Computed change in volume per atom, maximum gap near the Fermi level and distance to the site's neighbours, nitrogen-doped crystals that contain carbon

For each of 11 nitrogen-doped crystals that contain carbon, the file records the change in volume per atom, maximum gap near the Fermi level and distance to the site's neighbours as calculated with PBEsol using Quantum ESPRESSO 7.5.

```
crystal    crystal structure                     defect  change in volume (%)  max. gap near the Fermi level (eV)  mean distance to neighbours (Å)
MgCO3                   R-3c  N-doped, cell of 30 atoms                   0.9                                 3.3                             1.31
SiC                 wurtzite  N-doped, cell of 36 atoms                  -0.4                                 2.2                             1.91
NaAlH2CO5               Imma  N-doped, cell of 40 atoms                   0.7                                 3.8                             1.30
ZrSiC2                   R3m  N-doped, cell of 28 atoms                  -0.7                                 1.2                             1.97
TiC              zinc blende  N-doped, cell of 32 atoms                  -0.7                                 0.3                             2.00
HfSi4C5                  I-4  N-doped, cell of 40 atoms                  -0.6                                 1.6                             1.93
C                    diamond  N-doped, cell of 54 atoms                   0.3                                 3.1                             1.58
BeSiCO                  Pmm2  N-doped, cell of 32 atoms                  -0.7                                 0.7                             1.76
NbInC2                P6_3mc  N-doped, cell of 32 atoms                  -0.6                                 0.5                             2.15
Ti2Si3C5                  Cm  N-doped, cell of 30 atoms                  -0.8                                 1.1                             1.93
Si4SnC5                   Cm  N-doped, cell of 30 atoms                  -0.7                                 1.2                             1.83
```

N-doped MgCO3 has the largest change in volume per atom of all entries, at 0.9 %. At the other end is N-doped Ti2Si3C5, with -0.8 %. There is a broad tendency for a larger change in volume per atom to go with a larger maximum gap near the Fermi level. One counter-example is N-doped NbInC2, whose change in volume per atom of -0.6 % is larger than the -0.7 % of N-doped ZrSiC2. Even so, its maximum gap near the Fermi level is smaller, at 0.5 eV compared with 1.2 eV. N-doped TiC is a further exception: its change in volume per atom of -0.7 % is larger than the -0.8 % of N-doped Ti2Si3C5, yet its maximum gap near the Fermi level of 0.3 eV is smaller than that of N-doped Ti2Si3C5 (1.1 eV). Of the crystals in the table, 3 contain oxygen. Their mean change in volume per atom is 0.3 %, whereas the others average -0.5 %.